### Films that contain oxygen: work function and density of states near the Fermi level

The table lists 9 films that contain oxygen. For each, it gives the work function and density of states near the Fermi level. All values were calculated with PBEsol in Quantum ESPRESSO.

| crystal | crystal structure | film | work function (eV) | DOS within 0.2 eV of the Fermi level (states/eV per atom) |
|---|---|---|---|---|
| RuWO4(010) | – | 14 Å, O at the surface | 5.30 | 0.43 |
| NaMoO2(11-20) | R-3m | 7.1 Å | 2.48 | 0.24 |
| MgPdO2(10-10) | R-3m | 4.4 Å | 4.91 | 0.69 |
| Hf3W3S2O10(010) | – | 10 Å, S at the surface | 4.24 | 0.58 |
| Ag3O4(010) | – | 9 Å, O at the surface | 6.13 | 0.61 |
| NaLiTi2O4(010) | C2/m | 4.4 Å | 2.51 | 0.15 |
| TiIr2WO8(010) | Immm | 9.7 Å | 5.52 | 0.67 |
| LaCuO3(11-20) | R-3c | 5.5 Å | 6.18 | 0.59 |
| OsO2(001) | rutile | 9.6 Å | 4.15 | 0.39 |

There is a trend here. Where the work function is larger, the density of states near the Fermi level is mostly higher as well. Not every pair fits. LaCuO3(11-20) has the larger work function, 6.18 eV compared with 4.91 eV for MgPdO2(10-10). Its density of states near the Fermi level, 0.59 states/eV per atom, is lower than the 0.69 states/eV per atom of MgPdO2(10-10). MgPdO2(10-10) has the highest density of states near the Fermi level in the table, at 0.69 states/eV per atom. NaLiTi2O4(010) has the lowest, at 0.15 states/eV per atom.